**Maximum shift of a host atom and maximum gap near the Fermi level across a set of point defects in crystals that contain phosphorus**

In the following table, 6 point defects in crystals that contain phosphorus are compared by their maximum shift of a host atom and maximum gap near the Fermi level. These values come from calculations with PBE in CP2K.

```
crystal   crystal structure                                                                         defect  max. shift of a host atom (Å)  max. gap near the Fermi level (eV)
KInP2S7                  C2                                      S vacancy (site 2 of 4), cell of 32 atoms                          0.871                                1.71
ScInPN                  R3m                                                    P vacancy, cell of 27 atoms                          0.397                                0.76
Al4AsP3               P-43m                                            As-on-Al antisite, cell of 32 atoms                          0.164                                0.59
Al2SbP                  R3m                     Sb-on-Al antisite (next to 3 P and 1 Sb), cell of 28 atoms                          0.344                                0.57
GaP                    R-3m  P-on-Ga antisite, +0.75% biaxial strain in the (0001) plane, cell of 28 atoms                          0.119                                0.49
AlGaInP3               P3m1                     Ga-on-P antisite (next to 1 Al and 3 Ga), cell of 24 atoms                          0.134                                0.34
```

The largest maximum gap near the Fermi level is found for the S vacancy in KInP2S7 and the smallest for the Ga-on-P antisite in AlGaInP3, with values of 1.71 eV and 0.34 eV. There is a general tendency for the maximum gap near the Fermi level and the maximum shift of a host atom to rise together, so a larger maximum gap near the Fermi level usually comes with a larger maximum shift of a host atom. The As-on-Al antisite in Al4AsP3 departs from this tendency: its maximum gap near the Fermi level is larger than that of the Sb-on-Al antisite in Al2SbP (0.59 eV against 0.57 eV), yet its maximum shift of a host atom is smaller (0.164 Å against 0.344 Å). The 3 crystals that contain aluminium have a mean maximum gap near the Fermi level of 0.50 eV, while the others have a mean maximum gap near the Fermi level of 0.99 eV.